This table holds calculated defect formation energy, maximum shift of a host atom and density of states near the Fermi level for 8 point defects in crystals that contain tellurium. The method is rVV10, the unnamed program.

| crystal | crystal structure | defect | defect formation energy (eV) | max. shift of a host atom (Å) | DOS within 0.4 eV of the Fermi level (states/eV per atom) |
|---|---|---|---|---|---|
| ZrHfTe2Se2 | P2/m | Kr interstitial, cell of 25 atoms | 3.4 | 1.58 | 0.207 |
| TaW3Te4Se4 | P3m1 | Te-on-Se antisite (site 1 of 4), cell of 36 atoms | 0.6 | 0.11 | 0.252 |
| Hf2TeSeS2 | P3m1 | Li interstitial, cell of 25 atoms | -1.2 | 0.23 | 0.309 |
| NbMoTe4 | P-6m2 | H interstitial, cell of 25 atoms | -0.8 | 0.13 | 0.341 |
| HfPtTe2Se2 | P3m1 | Hf vacancy, cell of 23 atoms | 4.0 | 0.12 | 0.416 |
| Hf3TaTeSe7 | P3m1 | Ta interstitial, cell of 37 atoms | 1.7 | 0.26 | 0.419 |
| Mo4Te5Se3 | Pm | Mo-on-Te antisite (site 4 of 5), cell of 24 atoms | 3.2 | 0.21 | 0.452 |
| W2Mo2Te7Se | Pm | W vacancy (next to 1 Se, 5 Te and 2 W), cell of 23 atoms | 1.1 | 0.44 | 0.477 |

In this table, defect formation energy and maximum shift of a host atom show no clear relation. Each defect is neutral, and its energy counts atoms as exchanged with the pure elements.